Crystals of two elements: band gaps

We calculated the band gaps of 8 crystals of two elements with LDA, using PySCF, and collect the values below. All crystals entered the calculations in structures previously relaxed with PBE+D3(BJ). Mean atomic masses are taken from the formulas and do not depend on the calculations.

| crystal | band gap (eV) | mean atomic mass (u) |
|---|---|---|
| BiF5 (I4/m) | 1.60 | 50.7 |
| SiS2 (CdI2 type) | 1.28 | 30.7 |
| GeS2 (CdI2 type) | 0.48 | 45.6 |
| InSe (P6_3/mmc) | 0.17 | 96.9 |
| In2Se3 (Imm2) | 0.00 | 93.3 |
| WTe2 (Pmn2_1) | 0.00 | 146.3 |
| RuS2 (CdI2 type) | 0.00 | 55.1 |
| AsP (Cmc2_1) | 0.00 | 52.9 |

As the band gap grows, the mean atomic mass tends to fall, though not in every case. Compare InSe and AsP: the band gap is 0.17 eV for InSe and 0.00 eV for AsP, while the mean atomic mass is 96.9 u and 52.9 u. Against the tendency, the mean atomic mass of InSe is higher. Band gaps calculated with LDA are usually smaller than measured ones.